## Results for crystals that contain yttrium: effective hole mass and band gap

Using SIESTA 5.4.2 with vdW-DF-C09, we computed effective hole mass and band gap for 6 crystals that contain yttrium. The values follow. The geometries come from an earlier r2SCAN relaxation. Only the mean atomic mass is not a calculated quantity, as it is set by the formula.

```
crystal             mean atomic mass (u)  hole mass (mₑ)  band gap (eV)
Y2ScAl2InN6 (C2/m)                 39.63             0.4            1.0
Y2Sc3InN6 (C2/m)                   42.63             0.6            0.5
Y2O3 (P-3m1)                       45.16             0.9            4.1
Y2Sc2AlInN6 (Cm)                   41.13             0.5            0.8
LuYO3 (C2/m)                       62.37             0.9            4.1
Y2Al3InN6 (C2/m)                   38.13             0.5            1.3
```

Mean effective hole mass: 0.5 mₑ for the 3 crystals that contain aluminium, 0.8 mₑ for the others. Where the mean atomic mass is higher, the effective hole mass is usually larger too. One case against the tendency is Y2ScAl2InN6 versus Y2Al3InN6: mean atomic mass 39.63 u against 38.13 u, but effective hole mass 0.4 mₑ against 0.5 mₑ, so the effective hole mass of Y2ScAl2InN6 is smaller.